Point defects in crystals that contain silicon compared by substitution energy, change in volume per atom, distance to the site's neighbours and gap between filled and empty levels

Here we compare 18 point defects in crystals that contain silicon. For each one the table gives the substitution energy, change in volume per atom, distance to the site's neighbours and gap between filled and empty levels. The values come from r2SCAN+rVV10 calculations in the unnamed code.

| crystal | crystal structure | defect | substitution energy (eV) | change in volume (%) | mean distance to neighbours (Å) | gap between filled and empty levels (eV) |
|---|---|---|---|---|---|---|
| SiBi4Te7 | P-3m1 | Sb-doped, cell of 48 atoms | 0.30 | -0.2 | 3.13 | 0.723 |
| BaSi2 | Pnma | Zn-doped, cell of 48 atoms | 1.28 | 0.0 | 2.71 | 0.761 |
| Si | Ia-3 | Bi-doped, cell of 64 atoms | 1.51 | 1.1 | 2.68 | 0.000 |
| CdSiP2 | I-42d | Se-doped, cell of 40 atoms | 2.26 | 0.2 | 2.66 | 1.379 |
| CoSi | P2_13 | Nb-doped, cell of 32 atoms | 2.71 | 4.0 | 2.62 | 0.000 |
| Co3IrSi4 | R3 | Fe-doped, cell of 32 atoms | 0.59 | -1.6 | 2.52 | 0.000 |
| Si5Sn | P3m1 | P-doped, cell of 24 atoms | 0.41 | -0.7 | 2.45 | 0.000 |
| Si2Ge | P3m1 | As-doped, cell of 54 atoms | 0.51 | 0.0 | 2.44 | 0.000 |
| SiS2 | CdI2 type | Se-doped, cell of 54 atoms | 0.59 | 0.6 | 2.42 | 1.571 |
| SiGe | zinc blende | Re-doped, cell of 54 atoms | 3.35 | 0.3 | 2.41 | 0.000 |
| TiFe4Si3 | P4/mmm | P-doped, cell of 32 atoms | 1.14 | -0.2 | 2.34 | 0.000 |
| In2Si2O7 | C2/m | Ag-doped, cell of 33 atoms | 5.93 | 0.0 | 2.19 | 0.701 |
| TiSiC2 | R3m | Zr-doped, −1% biaxial strain in the (0001) plane, cell of 64 atoms | 0.68 | 0.5 | 2.13 | 1.452 |
| Si2N2O | Cmc2_1 | Au-doped, cell of 40 atoms | 10.59 | 1.3 | 2.05 | 0.764 |
| ZnSiN2 | Pna2_1 | Sn-doped, cell of 32 atoms | 4.18 | 3.5 | 2.01 | 3.308 |
| Mg2SiO4 | P-3m1 | Sb-doped, cell of 42 atoms | 7.07 | 3.0 | 1.99 | 0.669 |
| CuSiO3 | Pmma | Li-doped, cell of 40 atoms | -1.76 | -1.3 | 1.91 | 0.000 |
| YScSi2O7 | C2 | Fe-doped, cell of 33 atoms | 6.24 | 1.2 | 1.77 | 1.056 |

As a rule, a higher substitution energy comes with a larger change in volume per atom. The rule is a tendency, not a law. An exception is Ag-doped In2Si2O7 against Bi-doped Si. Its substitution energy is higher (5.93 eV against 1.51 eV), yet its change in volume per atom is smaller (0.0 % against 1.1 %). Fe-doped YScSi2O7 and Nb-doped CoSi also break the trend. Fe-doped YScSi2O7 has the higher substitution energy, 6.24 eV against 2.71 eV. Yet its change in volume per atom is smaller than that of Nb-doped CoSi, 1.2 % against 4.0 %. At the top of the substitution energy scale stands Au-doped Si2N2O, with 10.59 eV. At the bottom stands Li-doped CuSiO3, with -1.76 eV. Here the defects are neutral. We give their energies for atoms exchanged with the pure elements.